We calculated the formation energy, mean nearest-neighbour distance and density of 11 crystals that contain rhodium with r2SCAN, using VASP. The results are listed below. Unlike the other columns, the mean atomic mass is fixed by the formula alone.

| crystal | structure | mean atomic mass (u) | formation energy (eV/atom) | mean nearest-neighbour distance (Å) | density (g/cm³) |
|---|---|---|---|---|---|
| CuRh2S4 | spinel | 56.80 | -0.58 | 2.300 | 5.6 |
| Al6CuRh | P-6m2 | 41.04 | -0.31 | 2.482 | 4.5 |
| LiRhO2 | R-3m | 35.46 | -1.47 | 2.091 | 6.2 |
| RhIrSb2Se2 | P2_1 | 116.10 | -0.60 | 2.576 | 9.6 |
| RhMo3 | Pm-3n | 97.69 | 0.01 | 2.553 | 10.6 |
| TaAlRhRu | P4mm | 102.98 | -0.73 | 2.618 | 11.7 |
| RhTe2 | Pa-3 | 119.37 | -0.44 | 2.684 | 8.7 |
| VRh12Sb3 | Im-3m | 103.20 | -0.31 | 2.704 | 11.6 |
| Li8Al3GaRh4 | P-43m | 38.61 | -0.51 | 2.550 | 4.9 |
| La2InRh2 | P4/mbm | 119.69 | -0.80 | 2.910 | 8.5 |
| Rh3Pb2S2 | R-3m | 112.46 | -0.47 | 2.474 | 9.8 |

The mean nearest-neighbour distance and the mean atomic mass tend to rise together: a larger mean nearest-neighbour distance usually comes with a higher mean atomic mass. The tendency does not hold for RhMo3 and Rh3Pb2S2. Although RhMo3 has a larger mean nearest-neighbour distance (2.553 Å against 2.474 Å), its mean atomic mass of 97.69 u is lower than the 112.46 u of Rh3Pb2S2. Of all entries, La2InRh2 has the largest mean nearest-neighbour distance (2.910 Å) and LiRhO2 the smallest mean nearest-neighbour distance (2.091 Å). With a mean nearest-neighbour distance of 2.576 Å for RhIrSb2Se2 and 2.550 Å for Li8Al3GaRh4, the two are close, yet their mean atomic masses differ: 116.10 u against 38.61 u.